**Results for crystals of space group Imm2 that contain oxygen: band gaps**

Calculations with HSE06, performed in the unnamed code, provide the band gaps of the 11 crystals of space group Imm2 that contain oxygen tabulated below. Prior to these calculations, the structures had been relaxed with PBE. No calculation is involved in the mean atomic mass, which is fixed by the chemical formula.

| crystal | mean atomic mass (u) | band gap (eV) |
|---|---|---|
| YScAl2O6 | 28.4 | 5.57 |
| YTiAl2O6 | 28.7 | 2.97 |
| MgZn2O3 | 33.8 | 3.10 |
| Si3GeSn4O16 | 37.0 | 3.32 |
| LaYAl2O6 | 37.8 | 5.75 |
| SiGe3Sn4O16 | 40.7 | 2.76 |
| LuYAl2O6 | 41.4 | 6.23 |
| ZrHfTiO6 | 46.0 | 3.23 |
| BaTi2PbO6 | 53.6 | 3.76 |
| LuGaO3 | 58.5 | 4.63 |
| SrRu2PbO6 | 59.3 | 0.00 |

Of all crystals listed, LuYAl2O6 shows the largest band gap (6.23 eV). At the other end of the range stands SrRu2PbO6, with 0.00 eV. For the crystals considered here, the band gap and the mean atomic mass vary largely independently of each other. Averaged over the 4 crystals that contain yttrium, the band gap is 5.13 eV. The average for the other crystals is 2.97 eV.